# A table of maximum atomic spin moment and maximum gap near the Fermi level for point defects in crystals that contain indium

For 9 point defects in crystals that contain indium, the table gives the maximum atomic spin moment and maximum gap near the Fermi level. These are calculated values, obtained with PBEsol+D3(BJ) in SIESTA. The crystal structures were relaxed beforehand with PBEsol.

| crystal | crystal structure | defect | max. spin moment of an atom (μB) | max. gap near the Fermi level (eV) |
|---|---|---|---|---|
| AlInO3 | R32 | N-doped, cell of 40 atoms | 0.666 | 1.45 |
| GaInO3 | R32 | N-doped, cell of 40 atoms | 0.651 | 0.53 |
| Al2GaInO6 | Cm | Al vacancy (6-fold site), cell of 29 atoms | 0.621 | 2.49 |
| Sr2In2O5 | Ima2 | 5% P | 0.461 | 0.24 |
| Zn3AlInO6 | R3m | Zn vacancy (site 2 of 3), cell of 32 atoms | 0.442 | 1.63 |
| AlInCdO4 | Cm | In vacancy, −1.6% biaxial strain in the (11-20) plane, cell of 27 atoms | 0.436 | 1.22 |
| Al3GaIn2N6 | Cm | C-doped, cell of 36 atoms | 0.379 | 1.38 |
| AlGaIn2O6 | P-6m2 | In vacancy, cell of 29 atoms | 0.358 | 1.83 |
| Al2In2AsP3 | Cm | As vacancy, +0.5% biaxial strain in the (001) plane, cell of 31 atoms | 0.254 | 1.03 |

Of all the crystals listed, the Al vacancy in Al2GaInO6 has the largest maximum gap near the Fermi level (2.49 eV) and Sr2In2O5 with 5% P the smallest (0.24 eV). We see no clear trend linking the maximum gap near the Fermi level to the maximum atomic spin moment in this set.